Entries: 9 films with (001) faces. For each, density of states near the Fermi level, net spin moment per atom and mean nearest-neighbour distance as calculated with PBEsol (Quantum ESPRESSO 7.5).

| crystal | crystal structure | film | DOS within 0.2 eV of the Fermi level (states/eV per atom) | net moment per atom (μB) | mean nearest-neighbour distance (Å) |
|---|---|---|---|---|---|
| LiFeO2(001) | I4_1/amd | 4.1 Å | 0.3 | 1.1 | 1.995 |
| MnCoMoB4(001) | – | 12 Å, Mn at the surface | 0.4 | 0.1 | 1.936 |
| Nb2CrCN2(001) | Immm | 18.4 Å | 0.5 | 0.4 | 2.089 |
| Cr3S4(001) | C2/m | 15.5 Å | 0.5 | 1.1 | 2.290 |
| FeNi2(001) | P2/m | 12.1 Å | 1.0 | 1.3 | 2.437 |
| FeCo5(001) | P2/m | 12.0 Å | 1.0 | 1.8 | 2.422 |
| MnFe2Ni3(001) | P2/m | 6.1 Å | 1.1 | 1.8 | 2.440 |
| CoNi(001) | Pmmn | 17.1 Å | 1.2 | 1.2 | 2.400 |
| Ni(001) | fcc | 6.9 Å | 1.8 | 0.7 | 2.406 |

MnFe2Ni3(001) has the largest mean nearest-neighbour distance in the table, 2.440 Å. MnCoMoB4(001) has the smallest, 1.936 Å. Crystals with a larger mean nearest-neighbour distance mostly have a larger net spin moment per atom as well. Ni(001) vs LiFeO2(001): the mean nearest-neighbour distance of Ni(001) is larger (2.406 Å vs 1.995 Å), its net spin moment per atom smaller (0.7 μB vs 1.1 μB). Contrary to the trend. The mean nearest-neighbour distance of FeCo5(001) (2.422 Å) is close to that of Ni(001) (2.406 Å), but their net spin moment per atom values are 1.8 μB and 0.7 μB.